Take 7 crystals that contain tellurium. Their band gaps, as listed below, were obtained from PBEsol calculations in Elk 10.4.9. The atoms were not relaxed in these runs. That step had been done before, with r2SCAN. The mean atomic mass needs no calculation of this kind. You can read it off the formula.

| crystal | band gap (eV) | mean atomic mass (u) |
|---|---|---|
| Cu2HgGeTe2S2 (Fmm2) | 0.00 | 90.0 |
| PdTe (rock salt) | 0.00 | 117.0 |
| MgTe (zinc blende) | 2.30 | 76.0 |
| Zr6FeTeS (P-6) | 0.00 | 84.8 |
| Zn2TeSe (P3m1) | 0.42 | 84.3 |
| ZnCdTe2 (R3m) | 0.62 | 108.2 |
| CaTe (rock salt) | 1.49 | 83.8 |

The mean atomic mass of Zn2TeSe is 84.3 u. That of CaTe is 83.8 u, nearly the same. But their band gap values, 0.42 eV and 1.49 eV, are clearly apart. Now compare the mean atomic mass with the band gap. Crystals whose mean atomic mass is higher mostly have a smaller band gap. This is a tendency, not a strict rule. ZnCdTe2 and Zr6FeTeS break the pattern. The mean atomic mass of ZnCdTe2 is higher: 108.2 u against 84.8 u. But its band gap is larger: 0.62 eV against 0.00 eV.